**Mean nearest-neighbour distance and surface energy of selected films with (0001) faces**

The table lists the mean nearest-neighbour distance and surface energy of 12 films with (0001) faces, calculated with r2SCAN in the unnamed code.

```
crystal         crystal structure    film  mean nearest-neighbour distance (Å)  surface energy (J/m²)
GeO2(0001)                 P3_221  11.4 Å                               1.7336                  0.683
InCu3O2(0001)                R-3m   9.7 Å                               1.9159                  0.182
Al4CoIr2(0001)               R-3m  13.3 Å                               2.4837                  1.621
Cu(0001)                      hcp   6.2 Å                               2.5079                  1.592
Pt2Sn3(0001)             P6_3/mmc   6.5 Å                               2.7085                  0.830
MgGeO3(0001)                  R-3  18.6 Å                               1.8915                  1.144
Pt2Bi3Sb(0001)                R-3   4.0 Å                               2.8479                  0.433
Sn3N4(0001)                P6_3/m   6.9 Å                               1.9932                  1.778
Si3N4(0001)                P6_3/m   7.3 Å                               1.6722                  3.030
Ti(0001)                      hcp   9.2 Å                               2.7320                  2.188
Pt2Si3(0001)             P6_3/mmc   6.0 Å                               2.4051                  1.318
WSiGe(0001)                P3_212   8.9 Å                               2.4966                  1.619
```

The extremes of surface energy are Si3N4(0001) with 3.030 J/m² and InCu3O2(0001) with 0.182 J/m². The mean nearest-neighbour distance and the surface energy appear unrelated for these crystals. The 3 crystals that contain oxygen have a mean surface energy of 0.670 J/m². The others average 1.601 J/m².